# Crystals that contain chlorine: band gap and volume per atom

For 7 crystals that contain chlorine, the table gives the band gap and volume per atom as calculated in VASP at the rev-vdW-DF2 level.

| crystal | structure | band gap (eV) | volume per atom (Å³) |
|---|---|---|---|
| PbCl2 | Cmce | 2.8 | 31.5 |
| TiCdCl6 | R-3m | 1.8 | 31.4 |
| MnPbCl6 | R3 | 1.2 | 25.5 |
| GaInAsCl | R3m | 0.9 | 29.0 |
| PdCl2 | C2/c | 0.7 | 23.1 |
| Cu2ICl | Amm2 | 0.0 | 20.7 |
| CsScBr2Cl | P4/mmm | 0.0 | 29.9 |

The volume per atom ranges from 20.7 Å³ for Cu2ICl to 31.5 Å³ for PbCl2. Compared pair by pair, the crystal whose band gap is larger usually has the larger volume per atom too. MnPbCl6 and CsScBr2Cl go against this tendency. MnPbCl6 has the larger band gap (1.2 eV against 0.0 eV), yet its volume per atom is smaller: 25.5 Å³ against 29.9 Å³.